A look at minimum optical phonon frequency, bulk modulus, maximum zone-centre phonon frequency without LO shift and net spin moment per atom across crystals that contain manganese

Here are 6 crystals that contain manganese, and for each one we've got the minimum optical phonon frequency, bulk modulus, maximum zone-centre phonon frequency without LO shift and net spin moment per atom, computed with PBE using the unnamed plane-wave code.

| crystal | structure | min. optical phonon at Γ (cm⁻¹) | bulk modulus (GPa) | max. phonon at Γ, no LO shift (cm⁻¹) | net moment per atom (μB) |
|---|---|---|---|---|---|
| SrMn2O4 | I4_1/a | 56.43 | 106 | 664 | 0.0 |
| BaMnBiSb | I4/mmm | 14.80 | 36 | 189 | 0.0 |
| K2MgMnF6 | C2/m | 81.07 | 52 | 424 | 0.5 |
| MnSi2 | fluorite | 283.72 | 120 | 324 | 0.6 |
| HfMn | WC type | 115.08 | 94 | 176 | 1.4 |
| Mn2ZnPd | P4/mmm | 132.29 | 106 | 219 | 1.9 |

Roughly speaking, crystals with a larger net spin moment per atom tend to have a higher minimum optical phonon frequency too. It doesn't hold for HfMn compared with MnSi2. Its net spin moment per atom is larger (1.4 μB against 0.6 μB), yet its minimum optical phonon frequency, at 115.08 cm⁻¹, is lower than that of MnSi2, at 283.72 cm⁻¹.